Calculated band gap and effective hole mass of crystals that contain indium

We calculated the band gap and effective hole mass of 9 crystals that contain indium with PBEsol as implemented in GPAW, and the table that follows reports the values obtained. The geometries entering the calculations had been obtained earlier by relaxation with LDA. The mean atomic mass in the table is not a result of the calculations but follows directly from the chemical formula.

```
crystal             mean atomic mass (u)  band gap (eV)  hole mass (mₑ)
ScInSi2O7 (C2)                     29.81            3.8            2.18
ScGaIn2O6 (R3)                     44.03            2.5            1.97
ScInN2 (R-3m)                      46.95            1.8            0.40
ScInN2 (P3m1)                      46.95            1.1            0.52
AlGa6InAs8 (I-42m)                 72.47            0.7            0.10
Al3In3As5P (P3m1)                  69.25            0.6            0.15
ScAl2InAs4 (P3m1)                  64.18            0.6            0.30
Y6ScInN8 (C2/m)                    50.33            0.4            0.53
InBN2 (P3m1)                       38.41            0.4            0.28
```

At the upper end of the effective hole mass values stands ScInSi2O7 with 2.18 mₑ, and at the lower end stands AlGa6InAs8 with 0.10 mₑ. A general tendency emerges from the data, in that a smaller effective hole mass is usually found in crystals with a higher mean atomic mass. An exception to the trend appears when Y6ScInN8 is compared with InBN2. The mean atomic mass of Y6ScInN8, 50.33 u, is higher than that of InBN2, 38.41 u, and still its effective hole mass is larger, 0.53 mₑ against 0.28 mₑ. If only the 6 crystals that contain scandium are considered, the average effective hole mass is 0.98 mₑ, whereas the other crystals give an average of 0.18 mₑ.